# Table of Debye temperature and density for crystals that contain niobium

The table lists the Debye temperature and density of 7 crystals that contain niobium, which we calculate with r2SCAN in VASP.

```
crystal  structure  elastic Debye temperature (K)  density (g/cm³)
NbAg3S4      P-43m                         186.28            4.095
Nb4W5        P-3m1                         332.54           14.235
Nb6BiSb       Pm-3                         353.39            9.820
NbAs2         C2/m                         453.68            7.386
Ta2NbC3      P-3m1                         633.35           12.145
NbSi2       I4/mmm                         672.14            5.601
NbAlO4        P2/c                         672.50            5.078
```

NbAlO4 has the highest Debye temperature in the table, 672.50 K, and NbAg3S4 has the lowest Debye temperature, 186.28 K. In this table, Debye temperature and density show no clear relation.